Calculated effective hole mass and band gap for crystals that contain magnesium

For 8 crystals that contain magnesium I computed the effective hole mass and band gap with GLLB-SC in GPAW, and the results are collected in the table below. Before these calculations, all structures had been relaxed with PBE+D3(BJ). The mean atomic mass column comes straight from the chemical formula rather than from the calculations.

| crystal | structure | hole mass (mₑ) | mean atomic mass (u) | band gap (eV) |
|---|---|---|---|---|
| CaMgCl4 | P2/m | 1.48 | 34.4 | 8.782 |
| Mg2BrCl3 | P3m1 | 0.96 | 39.1 | 7.933 |
| MgZnCl4 | P2/m | 1.49 | 38.6 | 6.906 |
| MgZnBr4 | P2/m | 1.22 | 68.2 | 5.284 |
| MgPbBr2Cl2 | Cm | 1.13 | 77.0 | 5.007 |
| CaMgPBr | R3m | 0.63 | 43.8 | 3.552 |
| CaMgPI | R3m | 0.63 | 55.6 | 3.474 |
| MgPbSeS | P3m1 | 0.47 | 85.6 | 0.886 |

Of all the entries, MgZnCl4 shows the largest effective hole mass (1.49 mₑ) and MgPbSeS the smallest (0.47 mₑ). Crystals with a larger band gap tend to have a larger effective hole mass as well, though the trend is not strict. One pair that goes against the trend is Mg2BrCl3 and MgZnBr4. The band gap is 7.933 eV for Mg2BrCl3 and 5.284 eV for MgZnBr4, while the effective hole mass is 0.96 mₑ and 1.22 mₑ, so the effective hole mass of Mg2BrCl3 is smaller despite its larger band gap. The 4 crystals that contain chlorine have a mean effective hole mass of 1.26 mₑ, against 0.74 mₑ for the rest. Calculations like these do not tell us whether all of these crystals can actually be made, and some of them exist only on paper.